## Table of minimum direct gap and effective electron mass for crystals that contain oxygen

The table holds the minimum direct gap and effective electron mass of 10 crystals that contain oxygen. All values are my own calculations with HSE06, run in the unnamed code.

| crystal | structure | minimum direct gap (eV) | electron mass (mₑ) |
|---|---|---|---|
| SrPbO3 | I4/mcm | 0.9 | 0.2 |
| Bi2SeO2 | I4/mmm | 2.2 | 0.2 |
| Na2BiSbO4 | C2 | 2.2 | 0.4 |
| ZnO | P6_3mc | 2.4 | 0.2 |
| SnO2 | rutile | 2.9 | 0.2 |
| ScAlIn2O6 | C2/m | 3.2 | 0.3 |
| BaSiO3 | cubic perovskite | 3.3 | 0.3 |
| ScAlGa2O6 | C2/m | 3.6 | 0.4 |
| La2ScGaO6 | C2/m | 5.8 | 0.8 |
| LuScB2O6 | R-3 | 6.6 | 1.6 |

As a rule, a larger minimum direct gap goes with a larger effective electron mass in this table. Compare SnO2 with Na2BiSbO4: the first has the larger minimum direct gap (2.9 eV against 2.2 eV) and still the smaller effective electron mass (0.2 mₑ against 0.4 mₑ). The 4 crystals that contain scandium have a mean minimum direct gap of 4.8 eV, the others one of 2.3 eV.